## Crystals that contain aluminium compared by effective hole mass and effective electron mass

Listed below are effective hole mass and effective electron mass of 14 crystals that contain aluminium. Every value was calculated with PBEsol using VASP.

| crystal | hole mass (mₑ) | electron mass (mₑ) |
|---|---|---|
| Al5GaAs6 (P3m1) | 0.232 | 0.113 |
| YAlCO (P6_3mc) | 0.635 | 0.469 |
| Al2In2As3P (Fmm2) | 0.145 | 0.075 |
| Al6GaBN8 (Pm) | 0.838 | 0.337 |
| ScAl6GaN8 (C2/m) | 0.530 | 0.637 |
| Al3In2B3N8 (Pm) | 0.598 | 0.322 |
| AlAgTe2 (P-4m2) | 0.196 | 0.092 |
| Al4Ga3InO12 (R3) | 2.212 | 0.321 |
| Al3Ga2P4N (Cm) | 0.308 | 0.458 |
| GaAlP2 (Pmc2_1) | 0.343 | 0.308 |
| Al3InSb2P2 (Fmm2) | 0.179 | 0.158 |
| Al3Ga3InSb7 (Cm) | 0.080 | 0.034 |
| AlInP2 (F-43m) | 0.265 | 0.271 |
| Al3InSn2O8 (Cm) | 1.035 | 0.328 |

ScAl6GaN8 shows the largest effective electron mass here (0.637 mₑ), Al3Ga3InSb7 the smallest (0.034 mₑ). The effective electron mass and the effective hole mass tend to rise together: a crystal whose effective electron mass is larger usually has a larger effective hole mass. ScAl6GaN8 runs against this: its effective electron mass is larger than that of Al4Ga3InO12 (0.637 mₑ against 0.321 mₑ), yet its effective hole mass, 0.530 mₑ, is smaller than the 2.212 mₑ of Al4Ga3InO12. Taking the 4 crystals that contain nitrogen as one group, their mean effective electron mass is 0.439 mₑ, against 0.217 mₑ for the rest. Caution: some of these crystals exist only on paper, and calculations like these cannot tell whether all of them can be made.